## Results for crystals of space group I4_1/amd: formation energy, band gap and density

The table lists 7 crystals of space group I4_1/amd with their formation energy, band gap and density. All values were calculated with AM05 in SIESTA.

```
crystal  formation energy (eV/atom)  band gap (eV)  density (g/cm³)
LuPO4                        -3.108            6.0            6.521
SiO2                         -2.655            5.9            3.817
ScPO4                        -3.040            4.6            3.694
HfO2                         -3.550            4.3            8.382
NaBiTe2                      -0.493            0.3            6.248
HfNbC2                       -0.855            0.0           10.595
ZrHfC2                       -0.986            0.0            9.771
```

The density and the band gap tend to move in opposite directions. A higher density usually comes with a smaller band gap. LuPO4 and ScPO4 break the tendency. With 6.521 g/cm³, LuPO4 has a higher density than ScPO4, which has 3.694 g/cm³. Yet the band gap of LuPO4, 6.0 eV, is larger than that of ScPO4, 4.6 eV. The mean band gap is 5.2 eV for the 4 crystals that contain oxygen, and 0.1 eV for the others.